This data set lists the transverse speed of sound, product of resistivity and mean free path, volume per atom and density of states near the Fermi level of 9 crystals that contain titanium. All values were calculated with PBE in VASP 6.6.1.

```
crystal  structure  transverse speed of sound (km/s)  resistivity × mean free path (×10⁻¹⁶ Ω m²)  volume per atom (Å³)  DOS within 0.2 eV of the Fermi level (states/eV per atom)
TiC      rock salt                             6.074                                      23.254                 10.18                                                       0.15
HfTi2N3     I4/mmm                             4.489                                       8.091                 10.44                                                       0.38
TiTaCN      P4/mmm                             4.379                                       7.177                 10.47                                                       0.36
ZrTi2N3       Immm                             5.172                                       7.353                 10.52                                                       0.42
HfTiN2      P4/mmm                             4.175                                       6.380                 10.76                                                       0.42
TiNbC2      P4/mmm                             5.721                                       9.635                 10.76                                                       0.33
HfTiC2      P4/mmm                             4.421                                      25.473                 11.47                                                       0.15
Ti2Zn       I4/mmm                             2.963                                      10.110                 16.32                                                       1.00
TiTaMo2    Heusler                             2.061                                       5.053                 16.39                                                       1.22
```

Crystals with a higher transverse speed of sound generally have a lower density of states near the Fermi level, although the pattern is not without exceptions. The trend does not hold for ZrTi2N3 and TiTaCN. Although ZrTi2N3 has the higher transverse speed of sound of the two (5.172 km/s versus 4.379 km/s), its density of states near the Fermi level of 0.42 states/eV per atom is higher than that of TiTaCN (0.36 states/eV per atom). Splitting the table, the 4 crystals that contain carbon average 5.149 km/s in transverse speed of sound, and the remainder 3.772 km/s.